We calculated the elastic constant C11, density, transverse speed of sound and bulk modulus of 14 crystals of three elements using PBE as implemented in the unnamed code, and the results are collected in the following table.

\begin{tabular}{lrrrrr}
\hline
crystal & structure & C11 (GPa) & density (g/cm³) & transverse speed of sound (km/s) & bulk modulus (GPa) \\
\hline
TaAlCo2 & P4/mmm & 309.8 & 10.5 & 2.98 & 200 \\
GaInO3 & R32 & 295.6 & 6.7 & 3.21 & 172 \\
AlGaO3 & cubic perovskite & 249.7 & 4.8 & 3.59 & 164 \\
BaZrO3 & cubic perovskite & 291.0 & 6.1 & 3.89 & 150 \\
ZrSO & P2\_13 & 199.2 & 4.9 & 3.28 & 131 \\
LaLu3S4 & Pm-3m & 234.7 & 7.8 & 2.21 & 95 \\
MgZnS2 & P4/mmm & 147.0 & 3.7 & 3.61 & 79 \\
Ca3PbF8 & P4/mmm & 110.4 & 4.4 & 2.70 & 74 \\
LiZnAs & half-Heusler & 101.0 & 4.6 & 2.96 & 54 \\
GaInSb2 & R3m & 71.8 & 5.3 & 2.05 & 39 \\
CdHg2Te3 & P3m1 & 55.5 & 6.8 & 1.38 & 34 \\
GaPO4 & I-4 & 58.9 & 2.9 & 2.61 & 26 \\
Ga2HgTe4 & I-4 & 37.5 & 6.0 & 1.60 & 25 \\
Cs2HfCl6 & Fm-3m & 12.8 & 3.5 & 1.09 & 8 \\
\hline
\end{tabular}

In general, a higher elastic constant C11 goes along with a higher bulk modulus in this set. Not all pairs follow the trend. For BaZrO3, the elastic constant C11 is higher than for AlGaO3 (291.0 GPa against 249.7 GPa), while the bulk modulus of BaZrO3 (150 GPa) is lower than that of AlGaO3 (164 GPa). Of all entries, TaAlCo2 shows the highest bulk modulus, 200 GPa, and Cs2HfCl6 the lowest, 8 GPa.